**Effective hole mass, effective electron mass and band gap across a set of crystals of space group Cm that contain oxygen**

Using CP2K with LDA, I calculated the effective hole mass, effective electron mass and band gap of 7 crystals of space group Cm that contain oxygen, as listed below. The geometries came from an earlier relaxation with r2SCAN. The mean atomic mass was not a result of the calculations but followed from the formula.

\begin{tabular}{lrrrr}
\hline
crystal & hole mass (mₑ) & electron mass (mₑ) & mean atomic mass (u) & band gap (eV) \\
\hline
LaSc3Bi2O9 & 1.254 & 0.96 & 56 & 2.145 \\
MgZnGe2O4 & 0.833 & 0.70 & 37 & 1.151 \\
AlGaIn2O6 & 3.071 & 0.21 & 42 & 1.343 \\
Mg3Zn3Cd2O8 & 0.701 & 0.18 & 39 & 0.540 \\
MgZn4CdO6 & 0.467 & 0.14 & 41 & 0.655 \\
MgZn3Cd2O6 & 0.316 & 0.11 & 45 & 0.411 \\
Zn5CdO6 & 0.263 & 0.08 & 45 & 0.354 \\
\hline
\end{tabular}

In terms of effective hole mass, AlGaIn2O6 was at the top with 3.071 mₑ and Zn5CdO6 at the bottom with 0.263 mₑ. There was a general tendency for a larger band gap to go with a larger effective hole mass. One exception was LaSc3Bi2O9: its band gap was larger than that of AlGaIn2O6 (2.145 eV against 1.343 eV), yet its effective hole mass was smaller (1.254 mₑ against 3.071 mₑ). For the 4 crystals that contain cadmium, the effective hole mass averaged 0.437 mₑ, compared with 1.719 mₑ for the remaining ones.

Some of these crystals exist only on paper, and calculations like these did not tell whether all of them can be made.